### Computed volume per atom and density for a set of crystals that contain aluminium

We calculated the volume per atom and density of 15 crystals that contain aluminium with MACE-MPA-0, using MACE, and the results are collected in the following table. The mean atomic mass was obtained from the formula and not from the calculations.

```
crystal         structure  volume per atom (Å³)  mean atomic mass (u)  density (g/cm³)
Al2PN                Ima2                 15.04                  24.7              2.7
Al3Ga2P5               Cm                 20.80                  37.5              3.0
Al3Ga2P5            I-4m2                 20.79                  37.5              3.0
Sc2AlGaS6              R3                 19.67                  37.9              3.2
Al6As5P              P3m1                 23.03                  47.3              3.4
Al5Ni                Amm2                 14.92                  32.3              3.6
Al4In2Sb5N           P3m1                 28.55                  80.0              4.7
Al2BiP                R3m                 26.04                  73.5              4.7
Sc8AlInN10            P-1                 11.32                  32.1              4.7
AlIn3Sb4            P-43m                 34.40                 107.3              5.2
AlInCd2O5        P6_3/mmc                 13.63                  49.6              6.0
BaHfAl6Ni4         P6/mmm                 16.27                  59.4              6.1
Zr12AlInCo2Sb2        P-6                 20.98                  88.8              7.0
Al4CoRh2Ru           P4mm                 13.11                  59.2              7.5
TaAlW               P-6m2                 16.21                 130.6             13.4
```

Among the crystals considered, TaAlW has the highest density (13.4 g/cm³) and Al2PN the lowest (2.7 g/cm³). In general, a higher mean atomic mass is accompanied by a higher density. Not all crystals follow this pattern. The mean atomic mass is higher for Sc2AlGaS6 (37.9 u) than for Sc8AlInN10 (32.1 u), whereas the density of Sc2AlGaS6 (3.2 g/cm³) is lower than that of Sc8AlInN10 (4.7 g/cm³). Density equals the mean atomic mass divided by the volume per atom. For Sc2AlGaS6, the heavier atoms are outweighed by a volume per atom of 19.67 Å³, compared with 11.32 Å³ for Sc8AlInN10, and Sc2AlGaS6 is therefore the less dense crystal. Those 5 crystals that contain phosphorus show a mean density of 3.4 g/cm³, whereas the others show 6.1 g/cm³.